Mean nearest-neighbour distance, minimum optical phonon frequency and formation energy of crystals of space group P4/mmm

The table lists the mean nearest-neighbour distance, minimum optical phonon frequency and formation energy of 14 crystals of space group P4/mmm, calculated with MACE-MPA-0 in MACE.

| crystal | mean nearest-neighbour distance (Å) | min. optical phonon at Γ (cm⁻¹) | formation energy (eV/atom) |
|---|---|---|---|
| HfTi2Pb3O9 | 2.153 | −201.4 | −2.52 |
| LiHf2AlO6 | 2.186 | −332.5 | −2.51 |
| SrZrSnPbO6 | 2.240 | −96.9 | −2.44 |
| Ba2TaSbO6 | 2.244 | −150.0 | −2.62 |
| Rb2ScTa2O8 | 2.254 | −298.8 | −2.50 |
| Ca2ZrPbO6 | 2.257 | −169.1 | −2.41 |
| Ba4Zr2HfSnO12 | 2.276 | −30.1 | −3.16 |
| TiVSi2 | 2.465 | 26.1 | −0.23 |
| Zn4P2S | 2.473 | 20.5 | −0.02 |
| LiPt4Bi2P | 2.608 | −55.0 | −0.24 |
| NbSnPb2S6 | 2.627 | −159.9 | −0.32 |
| NbCo2Ru | 2.643 | 94.7 | −0.13 |
| FePdIr6 | 2.697 | 92.8 | 0.05 |
| Sn2TeSe | 3.113 | −69.6 | −0.35 |

Compared pair by pair, the crystal whose mean nearest-neighbour distance is larger usually has the higher formation energy too. Sn2TeSe and Zn4P2S run counter to this tendency. The mean nearest-neighbour distance of Sn2TeSe (3.113 Å) exceeds that of Zn4P2S (2.473 Å), whereas the formation energy of Sn2TeSe (−0.35 eV/atom) is lower than that of Zn4P2S (−0.02 eV/atom). Of all entries, Sn2TeSe has the largest mean nearest-neighbour distance (3.113 Å) and HfTi2Pb3O9 the smallest mean nearest-neighbour distance (2.153 Å). Negative values in the phonon table mark imaginary frequencies. Such a frequency shows that the structure, as given, is not stable.